## Lattice parameter b, maximum atomic spin moment, density and lattice parameter a across crystals of space group Fmmm that contain nickel

Here we have 6 crystals of space group Fmmm that contain nickel, and for each one the table lists the lattice parameter b, maximum atomic spin moment, density and lattice parameter a, which we calculated with PBEsol in the unnamed plane-wave code.

| crystal | b (Å) | max. spin moment of an atom (μB) | density (g/cm³) | a (Å) |
|---|---|---|---|---|
| Nd2NiO4 | 5.331 | 2.913 | 8.0 | 5.2761 |
| Fe2Co3Ni3 | 6.974 | 2.654 | 9.1 | 6.9342 |
| Mn2Fe3Ni7 | 7.002 | 2.638 | 8.8 | 4.9596 |
| FeNi | 7.039 | 2.587 | 8.8 | 4.9173 |
| MnFe4Co6Ni4Pd | 7.085 | 2.893 | 9.2 | 6.9556 |
| Al2Ni3Pt3 | 7.550 | 0.348 | 13.2 | 7.1623 |

The lattice parameter a spans from 4.9173 Å for FeNi up to 7.1623 Å for Al2Ni3Pt3. Now compare density with lattice parameter a: crystals with a higher density mostly have a larger lattice parameter a too. Against the trend, FeNi has a higher density than Nd2NiO4, 8.8 g/cm³ against 8.0 g/cm³, and a lattice parameter a that is smaller, 4.9173 Å against 5.2761 Å.